## Results for crystals of space group P2_1/m: formation energies

I computed the formation energies of 17 crystals of space group P2_1/m at the PBE level with Quantum ESPRESSO, and the table below summarizes the values. Note on the mean atomic mass: it follows from the formula and does not depend on the calculations.

| crystal | formation energy (eV/atom) | mean atomic mass (u) |
|---|---|---|
| Ti3CN2 | -1.49 | 30.60 |
| SiGe2P4 | 0.18 | 42.46 |
| Ti4CoNiCu2 | -0.17 | 54.52 |
| Ni2SiGe | -0.39 | 54.53 |
| NiPdSi2 | -0.49 | 55.32 |
| CoNi2PtSi4 | -0.54 | 60.47 |
| WMoSi4 | -0.42 | 65.36 |
| HfTiSi2 | -0.77 | 70.63 |
| Zr2SiGe | -0.88 | 70.79 |
| Pd2SiGe | -0.49 | 78.39 |
| Ni3IrGe4 | -0.31 | 82.35 |
| Ni3PtGe4 | -0.34 | 82.71 |
| In2AsP | -0.12 | 83.88 |
| Si2GeSb4 | 0.33 | 87.98 |
| La2AlPt4Si2Ge | -1.07 | 121.39 |
| Pt2SiGe | -0.57 | 122.72 |
| BiSb | 0.01 | 165.37 |

In this table I see no clear relation between the mean atomic mass and the formation energy. Replacing one element by the elements below it in the same group lowers the formation energy at every step, as the series Ni2SiGe -0.39 eV/atom, Pd2SiGe -0.49 eV/atom, Pt2SiGe -0.57 eV/atom shows.